Using CP2K 2026.2 with PBEsol, we computed the ionisation energy and minimum direct gap of 7 films that contain lead. The results are listed in the table. Before these calculations, all structures had been relaxed with PBE.

<table>
<tr><th>crystal</th><th>crystal structure</th><th>film</th><th>ionisation energy (eV)</th><th>minimum direct gap (eV)</th></tr>
<tr><td>PbAs2O6(11-20)</td><td>P-31m</td><td>5.0 Å</td><td>6.811</td><td>3.35</td></tr>
<tr><td>Si5PbC6(10-10)</td><td>P31m</td><td>9.6 Å</td><td>6.053</td><td>1.95</td></tr>
<tr><td>PbSbClO2(100)</td><td>Cmcm</td><td>8.5 Å</td><td>5.950</td><td>1.33</td></tr>
<tr><td>HfPbS3(010)</td><td>Pnma</td><td>5.7 Å</td><td>5.820</td><td>1.72</td></tr>
<tr><td>CdPbTe2(10-10)</td><td>R-3m</td><td>6.5 Å</td><td>4.750</td><td>0.54</td></tr>
<tr><td>GePb3C2(11-20)</td><td>P3m1</td><td>4.0 Å</td><td>4.661</td><td>0.65</td></tr>
<tr><td>MgPbSeS(11-20)</td><td>R3m</td><td>6.1 Å</td><td>4.518</td><td>0.69</td></tr>
</table>

The ionisation energy ranged from 4.518 eV for MgPbSeS(11-20) to 6.811 eV for PbAs2O6(11-20). Crystals with a larger minimum direct gap tended to have a higher ionisation energy as well. The trend was broken by MgPbSeS(11-20) and CdPbTe2(10-10): although the minimum direct gap of MgPbSeS(11-20) (0.69 eV) was larger than that of CdPbTe2(10-10) (0.54 eV), its ionisation energy (4.518 eV) was lower than that of CdPbTe2(10-10) (4.750 eV).